## Table of formation energy, Drude plasma energy and product of resistivity and mean free path, crystals that contain rhodium

The following table contains the formation energy, Drude plasma energy and product of resistivity and mean free path of 12 crystals that contain rhodium. All values are calculated, using PBEsol in GPAW.

| crystal | structure | formation energy (eV/atom) | Drude plasma energy (eV) | resistivity × mean free path (×10⁻¹⁶ Ω m²) |
|---|---|---|---|---|
| Ag3Rh | Cu3Au type | 0.23 | 5.25 | 9.03 |
| PtRhIr2 | P4mm | 0.00 | 7.74 | 4.84 |
| Cu2PtRh | P4mm | 0.00 | 5.47 | 7.16 |
| Rh2Ir | Immm | -0.01 | 8.42 | 4.35 |
| PtRhMo2 | P4mm | -0.17 | 5.83 | 9.02 |
| TiAl2Rh | P3m1 | -0.38 | 3.70 | 9.95 |
| Li2GaRh | F-43m | -0.45 | 6.49 | 9.58 |
| TiAl2Rh | P4/mmm | -0.63 | 4.78 | 9.94 |
| BaRh2As2 | I4/mmm | -0.81 | 4.11 | 14.39 |
| YRh | CsCl type | -0.83 | 4.35 | 14.41 |
| Al2NiRh | P4/mmm | -0.85 | 5.26 | 11.20 |
| Al2RhIr | Heusler | -0.99 | 4.74 | 16.86 |

The highest formation energy in the table belongs to Ag3Rh, at 0.23 eV/atom. The lowest belongs to Al2RhIr, at -0.99 eV/atom. The product of resistivity and mean free path and the formation energy tend to move in opposite directions: where the product of resistivity and mean free path is larger, the formation energy is mostly lower. Comparing Ag3Rh with Rh2Ir gives a counterexample. The product of resistivity and mean free path is larger for Ag3Rh (9.03 ×10⁻¹⁶ Ω m² against 4.35 ×10⁻¹⁶ Ω m²), while the formation energy is higher (0.23 eV/atom against -0.01 eV/atom).